### Germanium-doped crystals and their change in volume per atom, maximum gap near the Fermi level and distance to the site's neighbours

For 14 germanium-doped crystals, we calculated the change in volume per atom, maximum gap near the Fermi level and distance to the site's neighbours with PBE as implemented in VASP.

| crystal | crystal structure | defect | change in volume (%) | max. gap near the Fermi level (eV) | mean distance to neighbours (Å) |
|---|---|---|---|---|---|
| BPO4 | I-4 | Ge-doped, cell of 30 atoms | 3.4 | 5.944 | 1.7599 |
| ZrHfSi2O8 | I-4m2 | Ge-doped, cell of 36 atoms | 1.3 | 4.642 | 1.7453 |
| LaTaSi2O8 | I-4m2 | Ge-doped, cell of 36 atoms | 1.2 | 2.891 | 1.7805 |
| ScBO3 | R-3c | Ge-doped, cell of 30 atoms | 3.2 | 2.526 | 1.8154 |
| GaAlN2 | Cm | Ge-doped, cell of 32 atoms | 1.2 | 2.461 | 1.9659 |
| YAl4GaN6 | Cm | Ge-doped, cell of 24 atoms | 2.2 | 1.938 | 2.0850 |
| AlGaB4N6 | P3m1 | Ge-doped, cell of 48 atoms | 0.7 | 1.716 | 1.9216 |
| Al2GaInN4 | I-4 | Ge-doped, cell of 32 atoms | 1.4 | 1.695 | 1.9277 |
| Al2AsP | P3m1 | Ge-doped, +1.2% biaxial strain in the (0001) plane, cell of 36 atoms | 0.5 | 1.603 | 2.4719 |
| TaInO4 | Cmmm | Ge-doped, +2% biaxial strain in the (100) plane, cell of 24 atoms | -0.8 | 1.576 | 2.1269 |
| Al3InAs4 | P-43m | Ge-doped, cell of 32 atoms | 1.0 | 0.681 | 2.5801 |
| Al4InSb5 | R3m | Ge-doped, cell of 30 atoms | -1.6 | 0.676 | 2.5483 |
| Al6Sb2As3P | Cm | Ge-doped, cell of 24 atoms | 0.0 | 0.674 | 2.4527 |
| Al4SbAsP2 | P-42m | Ge-doped, cell of 32 atoms | 1.0 | 0.350 | 2.4938 |

- In most cases, the crystals with the larger maximum gap near the Fermi level also have the larger change in volume per atom.
- A departure from this pattern appears for Ge-doped TaInO4 and Ge-doped Al4SbAsP2. The maximum gap near the Fermi level is larger for Ge-doped TaInO4 (1.576 eV) than for Ge-doped Al4SbAsP2 (0.350 eV), yet the change in volume per atom is smaller for Ge-doped TaInO4 (-0.8 %) than for Ge-doped Al4SbAsP2 (1.0 %).
- The same kind of deviation occurs for Ge-doped LaTaSi2O8 and Ge-doped YAl4GaN6. Ge-doped LaTaSi2O8 shows the larger maximum gap near the Fermi level of the two, 2.891 eV compared with 1.938 eV. Its change in volume per atom is still smaller than that of Ge-doped YAl4GaN6, 1.2 % compared with 2.2 %.
- The mean change in volume per atom is 2.4 % among the 3 crystals that contain boron and 0.7 % among the others.
- Ge-doped Al3InAs4 and Ge-doped Al4InSb5 have nearly the same maximum gap near the Fermi level, 0.681 eV and 0.676 eV, but their change in volume per atom differs clearly, 1.0 % against -1.6 %.